For 17 point defects in crystals that contain nickel, the density of states near the Fermi level, maximum atomic spin moment and distance to the site's neighbours were calculated with PBE, using VASP. The values are collected below.

| crystal | crystal structure | defect | DOS within 0.4 eV of the Fermi level (states/eV per atom) | max. spin moment of an atom (μB) | mean distance to neighbours (Å) |
|---|---|---|---|---|---|
| Ni7Pt | Fm-3m | Pd-doped, cell of 32 atoms | 1.55 | 0.768 | 2.5986 |
| Ni3Pt | Cu3Au type | Ag-doped, cell of 32 atoms | 1.51 | 0.671 | 2.6120 |
| Ni | fcc | Mn-doped, cell of 27 atoms | 1.46 | 3.193 | 2.4954 |
| MnCo4Ni3 | P-4m2 | 16.7% Cu | 1.18 | 3.043 | 2.5185 |
| FeCo3Ni3Pt | P4mm | 16.7% Cu, −1.5% biaxial strain in the (001) plane | 1.09 | 2.745 | 2.5214 |
| Fe3CoNi2 | P4/mmm | 8.33% Ru, +1% biaxial strain in the (001) plane | 1.04 | 2.790 | 2.5530 |
| FeNiPt2 | P4/mmm | 12.5% Cu | 0.90 | 3.172 | 2.7072 |
| Fe3Co2Ni | P4/mmm | Pd-doped, cell of 24 atoms | 0.89 | 2.750 | 2.5982 |
| Fe2Co2Ni3Pt | P4mm | Au-doped, cell of 32 atoms | 0.85 | 2.959 | 2.6413 |
| FeNi3 | Cu3Au type | Mn-doped, cell of 32 atoms | 0.85 | 3.347 | 2.5253 |
| Co2NiCu3 | P-3m1 | 25% Pd | 0.83 | 1.716 | 2.6246 |
| MnFe2Ni7Pd2 | Pm | 7.14% Al | 0.83 | 3.533 | 2.5975 |
| MnNiGe | P6_3/mmc | 25% Al, −2% biaxial strain in the (0001) plane | 0.66 | 2.916 | 2.3111 |
| FeNiB2 | Pmc2_1 | 25% S | 0.62 | 1.543 | 2.0101 |
| Al4CoNi3 | Fmmm | 6.25% Cd | 0.52 | 0.665 | 2.6196 |
| Zn5Ni4Ag | P4/mmm | 12.5% Fe | 0.47 | 2.158 | 2.6186 |
| MnNiSb | half-Heusler | Zn-doped, cell of 24 atoms | 0.31 | 3.831 | 2.6878 |

In this table the density of states near the Fermi level and the distance to the site's neighbours show no clear relation. The largest distance to the site's neighbours in the set belongs to FeNiPt2 with 12.5% Cu at 2.7072 Å, the smallest to FeNiB2 with 25% S at 2.0101 Å.